### Table of formation energy and density of states near the Fermi level: crystals that contain iron

This table holds the formation energy and density of states near the Fermi level of 13 crystals that contain iron, calculated with PBEsol in VASP.

```json
[
  {"crystal": "SrLaFe2O6", "structure": "P4/mmm", "formation energy (eV/atom)": -2.356, "DOS within 0.2 eV of the Fermi level (states/eV per atom)": 0.31},
  {"crystal": "CaFeAsF", "structure": "P4/nmm", "formation energy (eV/atom)": -1.859, "DOS within 0.2 eV of the Fermi level (states/eV per atom)": 0.49},
  {"crystal": "MnFeP2", "structure": "Pmn2_1", "formation energy (eV/atom)": -0.750, "DOS within 0.2 eV of the Fermi level (states/eV per atom)": 0.63},
  {"crystal": "FeCo3Si4", "structure": "R3", "formation energy (eV/atom)": -0.701, "DOS within 0.2 eV of the Fermi level (states/eV per atom)": 0.63},
  {"crystal": "MnAl2FePt4", "structure": "R-3m", "formation energy (eV/atom)": -0.580, "DOS within 0.2 eV of the Fermi level (states/eV per atom)": 0.78},
  {"crystal": "ThFe2SiC", "structure": "Cmcm", "formation energy (eV/atom)": -0.578, "DOS within 0.2 eV of the Fermi level (states/eV per atom)": 0.62},
  {"crystal": "MnFeB", "structure": "Ima2", "formation energy (eV/atom)": -0.401, "DOS within 0.2 eV of the Fermi level (states/eV per atom)": 1.11},
  {"crystal": "Al2Fe4Co", "structure": "R-3m", "formation energy (eV/atom)": -0.270, "DOS within 0.2 eV of the Fermi level (states/eV per atom)": 0.89},
  {"crystal": "Fe5Co2NiPt2", "structure": "P4/mmm", "formation energy (eV/atom)": -0.065, "DOS within 0.2 eV of the Fermi level (states/eV per atom)": 0.81},
  {"crystal": "FeNiPdRh", "structure": "Pmmm", "formation energy (eV/atom)": -0.015, "DOS within 0.2 eV of the Fermi level (states/eV per atom)": 0.81},
  {"crystal": "Fe4Ni", "structure": "I4/m", "formation energy (eV/atom)": 0.041, "DOS within 0.2 eV of the Fermi level (states/eV per atom)": 1.03},
  {"crystal": "Fe3Ni2", "structure": "R-3m", "formation energy (eV/atom)": 0.070, "DOS within 0.2 eV of the Fermi level (states/eV per atom)": 1.15},
  {"crystal": "FeSi", "structure": "zinc blende", "formation energy (eV/atom)": 0.749, "DOS within 0.2 eV of the Fermi level (states/eV per atom)": 1.53}
]
```

FeSi has the highest density of states near the Fermi level in the table, 1.53 states/eV per atom, and SrLaFe2O6 has the lowest density of states near the Fermi level, 0.31 states/eV per atom. Sorting by density of states near the Fermi level roughly sorts by formation energy too, since higher densities of states near the Fermi level tend to come with higher formation energies. I note MnFeB against FeNiPdRh as an exception: the density of states near the Fermi level is 1.11 states/eV per atom vs. 0.81 states/eV per atom, so the density of states near the Fermi level of MnFeB is higher, while its formation energy, −0.401 eV/atom, is lower than the −0.015 eV/atom I get for FeNiPdRh.